These are my LDA results from VASP 6.6.1 for 17 crystals that contain gallium, listing the bulk modulus, Poisson's ratio and elastic constant C11 of each.

| crystal | structure | bulk modulus (GPa) | Poisson's ratio | C11 (GPa) |
|---|---|---|---|---|
| GaB2PN2 | I-4m2 | 225.4 | 0.196 | 470.33 |
| YSc2GaN4 | P4/mmm | 201.3 | 0.227 | 372.74 |
| GaPt3 | Cu3Au type | 265.9 | 0.336 | 366.93 |
| LuGaO3 | R3c | 169.8 | 0.313 | 336.41 |
| GaInN2 | P-4m2 | 170.2 | 0.303 | 299.69 |
| ScGaN2 | P3m1 | 167.9 | 0.341 | 274.61 |
| GaBP2 | R3m | 116.9 | 0.210 | 222.30 |
| YGaN2 | P3m1 | 137.4 | 0.374 | 197.75 |
| GaPd | CsCl type | 175.7 | 0.417 | 195.32 |
| Ga3AsP2 | I-4m2 | 84.8 | 0.244 | 164.01 |
| Ga2AsP | P3m1 | 81.8 | 0.246 | 155.36 |
| Ga5SbAs2P2 | I-4m2 | 75.3 | 0.249 | 145.67 |
| Al3Ga3As5P | P3m1 | 77.5 | 0.260 | 145.57 |
| Ga3SbAs2 | P3m1 | 66.1 | 0.260 | 120.00 |
| Al2GaSbAs2 | P3m1 | 65.7 | 0.271 | 117.33 |
| GaAgTe2 | I-42d | 54.7 | 0.338 | 72.65 |
| GaBi | zinc blende | 45.7 | 0.287 | 66.00 |

GaPd has the highest Poisson's ratio in the table at 0.417, and GaB2PN2 has the lowest Poisson's ratio at 0.196. I can't see any clear relation between the elastic constant C11 and the Poisson's ratio in this table. With an elastic constant C11 of 372.74 GPa for YSc2GaN4 and 366.93 GPa for GaPt3, the two are close, yet the Poisson's ratio comes out at 0.227 and 0.336.